Using GPAW at the PBEsol level, we computed the maximum atomic spin moment and maximum gap near the Fermi level of 8 point defects in crystals that contain oxygen. The table collects these results. The structures used here were not relaxed with the same method: they had been relaxed with PBE beforehand.

| crystal | crystal structure | defect | max. spin moment of an atom (μB) | max. gap near the Fermi level (eV) |
|---|---|---|---|---|
| LuYTa2O8 | P2 | Li interstitial, cell of 25 atoms | 0.34 | 4.1 |
| TiO2 | C2/m | 12.5% N | 0.27 | 1.2 |
| PbTiO3 | P4mm | 25% In | 0.26 | 0.7 |
| YAl3O6 | C2/m | Al vacancy (6-fold site), cell of 29 atoms | 0.25 | 4.5 |
| Al3GaO6 | R3 | Al vacancy (site 3 of 3), cell of 69 atoms | 0.23 | 4.2 |
| Zr3HfO8 | Amm2 | 12.5% N | 0.23 | 2.8 |
| SiO2 | P3_221 | 11.1% Al | 0.12 | 5.3 |
| RbClO3 | R3m | 14.3% Sr | 0.07 | 4.6 |

Of the crystals in the table, the Li interstitial in LuYTa2O8 has the largest maximum atomic spin moment, 0.34 μB, and RbClO3 with 14.3% Sr has the smallest, 0.07 μB. Crystals with a larger maximum gap near the Fermi level mostly have a smaller maximum atomic spin moment, although this is a tendency rather than a strict rule. A counterexample is found in the Li interstitial in LuYTa2O8 and PbTiO3 with 25% In: 4.1 eV against 0.7 eV in maximum gap near the Fermi level, so the Li interstitial in LuYTa2O8 has the larger maximum gap near the Fermi level, but 0.34 μB against 0.26 μB in maximum atomic spin moment, so its maximum atomic spin moment is larger.